Table of elastic constant C44, elastic constant C12, shear modulus and Debye temperature for crystals of space group I-4 that contain phosphorus

Below are the elastic constant C44, elastic constant C12, shear modulus and Debye temperature of 11 crystals of space group I-4 that contain phosphorus. They were calculated, not measured. The method was PBEsol, and the program was the unnamed code.

| crystal | C44 (GPa) | C12 (GPa) | shear modulus (GPa) | elastic Debye temperature (K) |
|---|---|---|---|---|
| Be2SiSnP4 | 71.23 | 58.25 | 58.5 | 527 |
| MgZnSiGeP4 | 52.77 | 58.43 | 39.7 | 428 |
| Cd2SiGeP4 | 51.67 | 58.38 | 38.6 | 356 |
| MgCdGe2P4 | 45.94 | 54.44 | 33.5 | 351 |
| In5AsP4 | 41.55 | 43.34 | 31.1 | 281 |
| Mg2SiGeP4 | 46.87 | 52.51 | 31.0 | 410 |
| Mg2GeSnP4 | 40.09 | 49.60 | 28.0 | 343 |
| MgCdSn2P4 | 38.11 | 50.66 | 27.7 | 295 |
| MgCdPb2P4 | 32.31 | 45.80 | 23.3 | 234 |
| GaPO4 | 19.66 | −9.29 | 19.1 | 334 |
| CaCdSn2P4 | 21.98 | 50.23 | 15.5 | 221 |

No crystal in the table exceeds the shear modulus of Be2SiSnP4, which is 58.5 GPa. None falls below that of CaCdSn2P4, which is 15.5 GPa. Crystals with a higher shear modulus mostly have a higher elastic constant C44 as well. MgCdGe2P4 does not fit this pattern when set beside Mg2SiGeP4. Its shear modulus is higher, 33.5 GPa against 31.0 GPa. Its elastic constant C44 is lower, 45.94 GPa against 46.87 GPa.